Calculated work function and density of states near the Fermi level for films that contain nitrogen

The table lists work function and density of states near the Fermi level for 14 films that contain nitrogen. All values are calculated with WC in SIESTA. Geometries come from a relaxation with PBEsol.

| crystal | crystal structure | film | work function (eV) | DOS within 0.2 eV of the Fermi level (states/eV per atom) |
|---|---|---|---|---|
| Ru2N(11-20) | R-3m | 5.4 Å | 5.5 | 0.78 |
| Mo2N(10-11) | R-3m | 4.9 Å | 4.0 | 0.67 |
| VN(11-20) | WC type | 6.8 Å | 3.8 | 0.66 |
| TaMo3N4(10-10) | P-3m1 | 7.4 Å | 4.4 | 0.56 |
| TaNbN2(100) | Imm2 | 7.3 Å | 3.9 | 0.53 |
| TaN(11-20) | WC type | 8.8 Å | 4.1 | 0.50 |
| Zr5CN4(100) | C2/m | 4.7 Å | 3.4 | 0.50 |
| Ta3CN2(010) | Amm2 | 9.2 Å | 4.3 | 0.49 |
| Zr2HfN3(10-10) | P-3m1 | 8.3 Å | 3.4 | 0.48 |
| HfTi2N3(110) | I4/mmm | 8.7 Å | 2.3 | 0.46 |
| Zr2Ti2CN3(11-20) | R3m | 6.3 Å | 2.9 | 0.42 |
| TaWN2(100) | Pmn2_1 | 6.1 Å | 3.9 | 0.33 |
| ZrN(001) | rock salt | 11.4 Å | 2.2 | 0.33 |
| MgTa2CdN4(110) | – | 9 Å, Cd at the surface | 2.3 | 0.27 |

Density of states near the Fermi level is highest for Ru2N(11-20) (0.78 states/eV per atom) and lowest for MgTa2CdN4(110) (0.27 states/eV per atom). Mostly, a crystal with a larger work function also has a higher density of states near the Fermi level. Ta3CN2(010) and VN(11-20) go against this. Ta3CN2(010) has the larger work function (4.3 eV against 3.8 eV) but a lower density of states near the Fermi level (0.49 states/eV per atom against 0.66 states/eV per atom).